Below are calculated formation energy, volume per atom and density for 17 crystals of four elements. The method throughout is PBE, and the code is Quantum ESPRESSO. Keep in mind that the mean atomic mass is fixed by the formula and is not an output of the calculations. PBE usually gives volumes slightly larger than measured, and so densities slightly too low.

```
crystal	structure	formation energy (eV/atom)	mean atomic mass (u)	volume per atom (Å³)	density (g/cm³)
Al2GaSbP2	P3m1	-0.350	51.23	23.73	3.58
Al7Rh3WMo	P312	-0.370	64.78	14.92	7.21
Mn2Cd2Te3Se	P3m1	-0.208	99.56	25.58	6.46
Rb2LiOs2O6	R-3	-1.216	59.48	15.15	6.52
ZrHfAsC	P3m1	-0.833	89.16	16.32	9.07
HfTiNbN3	P3m1	-1.484	60.21	10.73	9.32
HfNb2MoN4	Cm	-1.029	64.53	10.78	9.94
CaZrAl2O6	P4/mmm	-2.889	28.13	10.03	4.65
LaAl2BiO6	I-42m	-2.645	49.78	11.12	7.43
Sr2HfPbO6	Pmm2	-2.467	65.69	15.07	7.24
Al3CoNiRu	P4mm	-0.622	49.94	12.48	6.65
Hg5Te2Se2S	R3m	-0.140	144.82	32.44	7.41
TiGe2SnO6	Pmm2	-1.639	40.78	13.92	4.87
ScBe2N2Cl	P-6m2	-1.109	21.07	10.66	3.28
Sr2NbSnO6	P4/mmm	-2.444	48.29	13.94	5.75
La2RuBiO6	R3	-2.092	68.39	15.24	7.45
Al3Ga3PN5	P3m1	-0.738	32.59	12.49	4.33
```

On the whole, the mean atomic mass goes up as the volume per atom goes up. Expect some exceptions. For TiGe2SnO6 and HfTiNbN3 the rule breaks down. The volume per atom is 13.92 Å³ for TiGe2SnO6 and 10.73 Å³ for HfTiNbN3, while the mean atomic mass is 40.78 u for TiGe2SnO6 and 60.21 u for HfTiNbN3, so the mean atomic mass of TiGe2SnO6 is lower.